# Point defects in crystals that contain indium: density of states near the Fermi level and maximum shift of a host atom

For 8 point defects in crystals that contain indium the table gives density of states near the Fermi level and maximum shift of a host atom. The numbers were calculated with r2SCAN, run in VASP.

```
crystal   crystal structure                                              defect  DOS within 0.4 eV of the Fermi level (states/eV per atom)  max. shift of a host atom (Å)
LiIn              CsCl type                 In-on-Li antisite, cell of 32 atoms                                                       0.29                           0.14
AlInB2P4                R3m  P vacancy (next to 1 Al and 3 B), cell of 31 atoms                                                       0.13                           0.93
Zr2InC             P6_3/mmc                   Zr interstitial, cell of 33 atoms                                                       0.40                           1.79
In2TeSe                R-3m                 Se-on-In antisite, cell of 28 atoms                                                       0.40                           0.21
In                     R-3m                    H interstitial, cell of 28 atoms                                                       0.43                           0.45
AlIn3PN3               P3m1                         P vacancy, cell of 31 atoms                                                       0.12                           0.27
Ga2InAu2           P6_3/mmc                 Ga-on-In antisite, cell of 30 atoms                                                       0.31                           0.10
Al3InC3               P-6m2          Al vacancy (4-fold site), cell of 27 atoms                                                       0.20                           1.12
```

The Zr interstitial in Zr2InC has the largest maximum shift of a host atom in the table, 1.79 Å, while the Ga-on-In antisite in Ga2InAu2 has the smallest, 0.10 Å. Knowing the maximum shift of a host atom here tells you little about the density of states near the Fermi level.